For 11 crystals that contain arsenic I calculated the volume per atom and maximum zone-centre phonon frequency without LO shift with PBE+D3, using CP2K. The results are in the table below.

```json
[
  {"crystal": "Al2SbAs (P3m1)", "volume per atom (Å³)": 26.44, "max. phonon at Γ, no LO shift (cm⁻¹)": 354.27},
  {"crystal": "Al2SbAs (P-4m2)", "volume per atom (Å³)": 26.40, "max. phonon at Γ, no LO shift (cm⁻¹)": 356.80},
  {"crystal": "AlIn3As3P (P3m1)", "volume per atom (Å³)": 26.86, "max. phonon at Γ, no LO shift (cm⁻¹)": 409.40},
  {"crystal": "InAs (wurtzite)", "volume per atom (Å³)": 29.15, "max. phonon at Γ, no LO shift (cm⁻¹)": 208.39},
  {"crystal": "Al4SbAs3 (Amm2)", "volume per atom (Å³)": 24.83, "max. phonon at Γ, no LO shift (cm⁻¹)": 373.55},
  {"crystal": "AsTe (rock salt)", "volume per atom (Å³)": 25.93, "max. phonon at Γ, no LO shift (cm⁻¹)": 141.05},
  {"crystal": "Ba2Ag2AsP (P-6m2)", "volume per atom (Å³)": 27.10, "max. phonon at Γ, no LO shift (cm⁻¹)": 196.22},
  {"crystal": "Al2GaAs3 (P3m1)", "volume per atom (Å³)": 23.35, "max. phonon at Γ, no LO shift (cm⁻¹)": 369.51},
  {"crystal": "GaIn2As3 (Imm2)", "volume per atom (Å³)": 27.14, "max. phonon at Γ, no LO shift (cm⁻¹)": 259.68},
  {"crystal": "Al3AsP2 (P3m1)", "volume per atom (Å³)": 21.41, "max. phonon at Γ, no LO shift (cm⁻¹)": 437.39},
  {"crystal": "Ga3As2N (I-4m2)", "volume per atom (Å³)": 18.94, "max. phonon at Γ, no LO shift (cm⁻¹)": 432.65}
]
```

I see a general tendency for a higher maximum zone-centre phonon frequency without LO shift to go with a smaller volume per atom. One exception is AlIn3As3P: its maximum zone-centre phonon frequency without LO shift is higher than that of AsTe (409.40 cm⁻¹ against 141.05 cm⁻¹), yet its volume per atom is larger (26.86 Å³ against 25.93 Å³).